Crystals that contain molybdenum with their computed maximum zone-centre phonon frequency without LO shift, minimum optical phonon frequency and density

For 9 crystals that contain molybdenum, the table gives the maximum zone-centre phonon frequency without LO shift, minimum optical phonon frequency and density. These are calculated values, obtained with PET-OMAD-S in UPET 0.3.1.

<table>
<tr><th>crystal</th><th>max. phonon at Γ, no LO shift (cm⁻¹)</th><th>min. optical phonon at Γ (cm⁻¹)</th><th>density (g/cm³)</th></tr>
<tr><td>PtMo (P4/mmm)</td><td>185.79</td><td>134.95</td><td>16.3</td></tr>
<tr><td>NbWMo2 (P2/m)</td><td>250.03</td><td>151.73</td><td>12.2</td></tr>
<tr><td>HfMoAs4 (Cm)</td><td>279.14</td><td>115.18</td><td>8.9</td></tr>
<tr><td>MoP (WC type)</td><td>401.24</td><td>395.16</td><td>7.5</td></tr>
<tr><td>MoN (NiAs type)</td><td>631.93</td><td>175.38</td><td>9.3</td></tr>
<tr><td>Sr2CaMoO6 (I4/m)</td><td>791.73</td><td>-85.52</td><td>5.0</td></tr>
<tr><td>CaMoPb2O6 (Fm-3m)</td><td>824.12</td><td>-196.15</td><td>7.6</td></tr>
<tr><td>MoB4 (Immm)</td><td>837.00</td><td>388.52</td><td>5.5</td></tr>
<tr><td>MoH (P4_2/mmc)</td><td>1597.41</td><td>44.65</td><td>8.7</td></tr>
</table>

Of all entries, MoH has the highest maximum zone-centre phonon frequency without LO shift (1597.41 cm⁻¹) and PtMo has the lowest maximum zone-centre phonon frequency without LO shift (185.79 cm⁻¹). As a rough rule in this set, the higher the maximum zone-centre phonon frequency without LO shift, the lower the density, with some pairs breaking the pattern. The trend does not hold for MoH compared with Sr2CaMoO6. Although MoH has the higher maximum zone-centre phonon frequency without LO shift, 1597.41 cm⁻¹ against 791.73 cm⁻¹, its density of 8.7 g/cm³ is higher than the 5.0 g/cm³ of Sr2CaMoO6. Negative values in this phonon table are how imaginary frequencies are listed. If one appears, the crystal is not stable in the structure given here.